## Effective electron mass, density and volume per atom of crystals of space group P4_12_12

The effective electron mass, density and volume per atom shown for the following 10 crystals of space group P4_12_12 were obtained by calculation, with r2SCAN as the method and VASP 6.6.1 as the code.

| crystal | electron mass (mₑ) | density (g/cm³) | volume per atom (Å³) |
|---|---|---|---|
| GeSe2 | 0.6 | 4.57 | 27.9 |
| GeO2 | 0.4 | 3.94 | 14.7 |
| CdP4 | 0.9 | 3.81 | 20.6 |
| GeTe2 | 0.5 | 5.17 | 35.1 |
| PbH2 | 0.4 | 6.69 | 17.3 |
| SiO2 | 0.5 | 2.31 | 14.4 |
| HgP4 | 0.2 | 5.14 | 21.0 |
| TeO2 | 1.0 | 5.92 | 14.9 |
| GeS2 | 0.7 | 3.17 | 23.9 |
| PbF2 | 0.7 | 7.69 | 17.6 |

- At 7.69 g/cm³, the density of PbF2 is the highest in the set. At the other end is SiO2, with 2.31 g/cm³.
- In this table, the volume per atom and the density show no clear relation to each other.
- The density of a crystal follows from two numbers: the mean atomic mass and the volume per atom. Dividing the first, in u, by the second, in Å³, and multiplying by 1.6605 gives g/cm³.